# Elastic constant C11, bulk modulus and shear modulus of crystals of space group I4/mmm

The table lists the elastic constant C11, bulk modulus and shear modulus of 9 crystals of space group I4/mmm, as calculated with PET-MAD-S 1.6 in UPET 0.3.1.

```
crystal,C11 (GPa),bulk modulus (GPa),shear modulus (GPa)
Ba3PdO4,202,89.10,26.9
Ba3PtO4,209,91.51,29.4
KLi2BN2,98,61.04,32.2
Ba3NiO4,197,90.46,32.9
Ta3Pd2,204,177.39,48.1
Hf4CN2,440,191.16,147.3
Nb2V3C5,443,250.54,149.6
Zr3CN2,400,212.77,149.9
Zr2HfCN2,402,210.31,151.0
```

A tendency is seen for the elastic constant C11 to be higher in crystals whose bulk modulus is higher. Zr3CN2 does not follow this tendency. Compared with Hf4CN2, it has the higher bulk modulus (212.77 GPa against 191.16 GPa), but the lower elastic constant C11 (400 GPa against 440 GPa).

For the 4 crystals that contain carbon, the elastic constant C11 averages 421 GPa. The remaining crystals average 182 GPa. Nb2V3C5 has the highest elastic constant C11 of the table, 443 GPa, and KLi2BN2 the lowest, 98 GPa.